**Calculated band gap and surface energy of films with (11-20) faces that contain iodine**

The table below lists the band gap and surface energy of 9 films with (11-20) faces that contain iodine, all of which were calculated with PBE in GPAW 26.7.0.

```
crystal          crystal structure   film  band gap (eV)  surface energy (J/m²)
CsRbI2(11-20)                 R-3m  5.4 Å          3.714                  0.123
MnCdPI(11-20)                 P3m1  3.9 Å          0.440                  0.124
CaIF(11-20)               P6_3/mmc  8.3 Å          3.606                  0.126
NaCaLaI6(11-20)               P312  4.0 Å          2.297                  0.161
Na3I2Cl(11-20)               P-3m1  6.6 Å          3.085                  0.206
Ni2AsI(11-20)                P-6m2  7.5 Å          0.000                  0.225
AgBiAsI(11-20)                P3m1  8.5 Å          0.633                  0.235
PdPtSbI(11-20)                P3m1  8.5 Å          0.000                  0.331
Y3C2I(11-20)                 P-3m1  5.6 Å          0.000                  1.343
```

- Crystals with a larger band gap tend to have a lower surface energy, although this is a general tendency and not a strict rule.
- When Na3I2Cl(11-20) and MnCdPI(11-20) are compared, the tendency is reversed: Na3I2Cl(11-20) has the larger band gap, 3.085 eV against 0.440 eV, yet its surface energy is higher, 0.206 J/m² against 0.124 J/m².
- The two ends of the range of surface energy are Y3C2I(11-20), with the highest surface energy of 1.343 J/m², and CsRbI2(11-20), with the lowest surface energy of 0.123 J/m².